Computed Poisson's ratio, maximum zone-centre phonon frequency without LO shift and shear modulus across crystals of space group Pna2_1

For 6 crystals of space group Pna2_1 I computed the Poisson's ratio, maximum zone-centre phonon frequency without LO shift and shear modulus with MACE-MPA-0 in MACE, and the results are collected in the table below.

```
crystal  Poisson's ratio  max. phonon at Γ, no LO shift (cm⁻¹)  shear modulus (GPa)
TiZnO3            0.2957                                 769.5                 65.6
CrInO3            0.3069                                 673.0                 78.5
WMoC              0.3317                                 611.1                128.0
ZnP2              0.3104                                 377.3                 32.4
MgSiAs2           0.3404                                 374.1                 23.5
ZnHgSe2           0.3353                                 194.9                 17.6
```

The maximum zone-centre phonon frequency without LO shift and the Poisson's ratio broadly run against each other here: where the first is higher, the second is usually lower. This does not hold for WMoC and ZnP2: the maximum zone-centre phonon frequency without LO shift of WMoC is higher (611.1 cm⁻¹ compared with 377.3 cm⁻¹), but its Poisson's ratio is higher, 0.3317 against 0.3104. The maximum zone-centre phonon frequency without LO shift spans from 194.9 cm⁻¹ for ZnHgSe2 up to 769.5 cm⁻¹ for TiZnO3.